Summary of calculated Debye temperature, density and shear modulus in crystals of two elements

This table covers 7 crystals of two elements. The Debye temperature, density and shear modulus shown for each were computed with PET-MAD-S 1.6, and the runs were done in UPET.

```
crystal           elastic Debye temperature (K)  density (g/cm³)  shear modulus (GPa)
BaBr2 (fluorite)                         152.14             4.29                10.14
GeTe (rock salt)                         268.45             6.24                37.46
AlRu (P2_13)                             453.29             7.68                82.09
TiMo3 (Cmmm)                             391.27             8.79                76.78
Th2Al (I4/mcm)                           174.31             9.62                24.45
AuPb4 (Ccce)                              88.23            11.52                 7.51
ZnPt (P4/mmm)                            284.86            15.27                64.94
```

The Debye temperature is highest for AlRu, with 453.29 K, and lowest for AuPb4, with 88.23 K. Sorted by shear modulus, the crystals stand in exactly the same order as sorted by Debye temperature, without exception.